## Calculated density and volume per atom of crystals that contain sulfur

Listed here are 11 crystals that contain sulfur together with their density and volume per atom, which were computed with MACE-MPA-0+D3(BJ) using MACE 0.3.16. Unlike the other columns, the mean atomic mass is derived from the formula rather than calculated.

```
crystal              mean atomic mass (u)  density (g/cm³)  volume per atom (Å³)
SiSeS (Ima2)                           46             2.90                 26.56
MgCdS2 (P3m1)                          50             3.51                 23.75
MgZnCdS3 (P3m1)                        50             3.70                 22.32
Ba2YGaS5 (Cmc2_1)                      66             4.21                 25.99
Sn4SeS7 (R3m)                          65             4.66                 23.11
Ta2Te2S9 (Fdd2)                        70             5.00                 23.12
CaSn3Se2S2 (P4/mmm)                    77             5.07                 25.29
Na2Bi2SO3 (Imm2)                       68             5.85                 19.32
Mo2TeS3 (P-3m1)                        69             6.05                 19.01
ZnHgS2 (P3m1)                          83             6.07                 22.57
HfS2 (P6_3mc)                          81             6.17                 21.76
```

The density is highest for HfS2, at 6.17 g/cm³, and lowest for SiSeS, at 2.90 g/cm³. There is a general tendency for the mean atomic mass to be higher in crystals whose density is higher. The tendency does not hold for every pair. Na2Bi2SO3 has the higher density (5.85 g/cm³ against 5.00 g/cm³ for Ta2Te2S9), yet its mean atomic mass of 68 u is lower than that of Ta2Te2S9, at 70 u. The atoms of Ta2Te2S9 take up more room than those of Na2Bi2SO3, 23.12 Å³ per atom compared with 19.32 Å³, and this is why Ta2Te2S9 is the less dense crystal although its atoms are heavier. Density is simply mean atomic mass divided by volume per atom. A further exception concerns Mo2TeS3 and CaSn3Se2S2: Mo2TeS3 has the higher density of the two, 6.05 g/cm³ against 5.07 g/cm³, yet its mean atomic mass is lower than that of CaSn3Se2S2, with 69 u compared with 77 u. Density is the mean atomic mass over the volume per atom, so CaSn3Se2S2 can be less dense than Mo2TeS3 while having heavier atoms only if they take up more room. They do, at 25.29 Å³ per atom against 19.01 Å³.